Table of effective electron mass, density and mean nearest-neighbour distance for crystals that contain niobium

For 6 crystals that contain niobium, the effective electron mass, density and mean nearest-neighbour distance were computed with rev-vdW-DF2 using CP2K 2026.2, and the results are collected in the following table. The mean atomic mass in the table is not a calculated result but follows from the chemical formula.

| crystal | electron mass (mₑ) | density (g/cm³) | mean atomic mass (u) | mean nearest-neighbour distance (Å) |
|---|---|---|---|---|
| Nb3Al3N8 (Pm) | 1.033 | 4.1 | 34 | 1.91 |
| KNbO3 (cubic perovskite) | 0.380 | 4.6 | 36 | 2.18 |
| Nb3Al2GaN8 (Pm) | 1.025 | 4.4 | 37 | 1.92 |
| Nb3AlGa2N8 (Pm) | 1.015 | 4.7 | 40 | 1.93 |
| Nb2Sn3S10 (C2/m) | 0.565 | 4.2 | 58 | 2.49 |
| NbReSe2S2 (Cm) | 0.635 | 7.0 | 84 | 2.46 |

When the crystals are compared in pairs, the one with the larger effective electron mass usually has the smaller mean nearest-neighbour distance. This does not hold for Nb2Sn3S10 compared with KNbO3. With a larger effective electron mass, 0.565 mₑ versus 0.380 mₑ, Nb2Sn3S10 nonetheless has a larger mean nearest-neighbour distance, 2.49 Å versus 2.18 Å.